# Table of volume per atom, maximum zone-centre phonon frequency without LO shift and minimum optical phonon frequency for crystals that contain oxygen

Calculations with CHGNet 0.3.0+D3(BJ) in the chgnet package gave the volume per atom, maximum zone-centre phonon frequency without LO shift and minimum optical phonon frequency of 11 crystals that contain oxygen shown in the table.

```
crystal           volume per atom (Å³)  max. phonon at Γ, no LO shift (cm⁻¹)  min. optical phonon at Γ (cm⁻¹)
SiO2 (P3_221)                     12.7                                  1095                           114.24
Ta2O5 (P2_1/m)                    12.2                                   912                            69.46
Ca2ScNbO6 (I4/m)                  12.5                                   853                          −143.15
Ca2ScPO6 (I4/m)                   10.6                                   810                           −50.80
Ca2ScSbO6 (I4/m)                  12.4                                   794                          −172.07
GeO2 (Pa-3)                        8.9                                   682                           170.81
La4PtO8 (Cmmm)                    14.2                                   645                          −125.26
BaTiO3 (R3m)                      13.1                                   536                           137.59
Ba2SnO4 (I4/mmm)                  16.7                                   534                            73.63
CdSnO2 (P4mm)                     15.8                                   343                            85.83
Ca3SnO (Pm-3m)                    22.1                                   190                           −99.68
```

The largest value of volume per atom belongs to Ca3SnO (22.1 Å³), the smallest to GeO2 (8.9 Å³). Volume per atom and maximum zone-centre phonon frequency without LO shift tend to move in opposite directions across the table.

The tendency does not hold for SiO2 compared with GeO2. Although SiO2 has the larger volume per atom (12.7 Å³, against 8.9 Å³ for GeO2), its maximum zone-centre phonon frequency without LO shift of 1095 cm⁻¹ is higher than the 682 cm⁻¹ of GeO2. For the 3 entries that contain tin, the mean volume per atom is 18.2 Å³. It is 12.1 Å³ for all other entries.

Phonon frequencies below zero in the table are imaginary frequencies written with a minus sign. Their presence means the structure is not stable as given.